**Calculated gap between filled and empty levels and maximum atomic spin moment for point defects in crystals that contain magnesium**

For 9 point defects in crystals that contain magnesium, gap between filled and empty levels and maximum atomic spin moment were calculated with r2SCAN in VASP. The table sums up what came out.

```
crystal,crystal structure,defect,gap between filled and empty levels (eV),max. spin moment of an atom (μB)
Mg4SiSnO8,F-43m,6.25% P,0.000,0.4
MgTiO3,–,"Mg-on-Ti antisite, sheet, cell of 30 atoms",0.064,0.3
Mg4Zn3O7,R3m,14.3% N,0.000,0.6
Mg2SiO4,P-3m1,25% In,0.000,0.2
Mg2InSbN4,Pmn2_1,"Cu-doped, cell of 32 atoms",0.365,0.6
Mg2ZnO3,P2/m,"Au-doped, cell of 48 atoms",0.462,0.5
MgS,P3m1,"Mg vacancy (site 3 of 8), cell of 63 atoms",0.453,0.4
MgZnO2,Cm,11.1% Cu,0.567,0.7
Mg2VO3,Immm,"S-doped, cell of 36 atoms",1.995,2.5
```

Sorting by maximum atomic spin moment mostly sorts by gap between filled and empty levels as well: crystals with a larger maximum atomic spin moment generally show a larger gap between filled and empty levels. Compare Mg4Zn3O7 with 14.3% N with the Mg vacancy in MgS: Mg4Zn3O7 with 14.3% N has the larger maximum atomic spin moment, 0.6 μB against 0.4 μB, and still its gap between filled and empty levels is smaller, 0.000 eV against 0.453 eV.